The table lists the minimum optical phonon frequency and maximum atomic spin moment of 15 crystals that contain manganese, calculated with LDA in CP2K 2026.2.

| crystal | structure | min. optical phonon at Γ (cm⁻¹) | max. spin moment of an atom (μB) |
|---|---|---|---|
| MnPbI4 | R-3m | 17.6 | 4.739 |
| MnI2 | CdI2 type | 69.8 | 4.711 |
| MnBi2Te2Se2 | R-3m | 36.0 | 4.535 |
| MnZnTe2 | P-3m1 | 80.7 | 4.420 |
| CaMnPb | P4/nmm | 53.8 | 4.051 |
| MnNiSb | half-Heusler | 190.6 | 3.862 |
| MnCoTe | half-Heusler | 187.8 | 3.738 |
| MnCoSe | half-Heusler | 197.7 | 3.648 |
| MnCoS | half-Heusler | 228.6 | 3.540 |
| CaMnZn | P4/nmm | 107.8 | 3.252 |
| MnNi3 | Cu3Au type | 224.1 | 3.205 |
| MnCo2Ge | Heusler | 223.8 | 3.195 |
| MnGa | P4/mmm | 197.6 | 2.569 |
| MnFeTe2 | P-4m2 | 88.7 | 2.474 |
| MnSi2 | I4/mmm | 281.9 | 1.057 |

Crystals with a larger maximum atomic spin moment tend to have a lower minimum optical phonon frequency. The tendency does not hold for MnCoSe and MnFeTe2. Although MnCoSe has a larger maximum atomic spin moment (3.648 μB, against 2.474 μB for MnFeTe2), its minimum optical phonon frequency of 197.7 cm⁻¹ is higher than the 88.7 cm⁻¹ of MnFeTe2. A mean minimum optical phonon frequency of 209.5 cm⁻¹ is found for the 4 entries that contain cobalt, as against 122.6 cm⁻¹ for the others. Although their maximum atomic spin moment is almost equal, at 3.252 μB for CaMnZn and 3.195 μB for MnCo2Ge, the two differ markedly in minimum optical phonon frequency: 107.8 cm⁻¹ against 223.8 cm⁻¹. The minimum optical phonon frequency decreases monotonically along the series MnCoS 228.6 cm⁻¹, MnCoSe 197.7 cm⁻¹, MnCoTe 187.8 cm⁻¹, in which only one element changes down its group.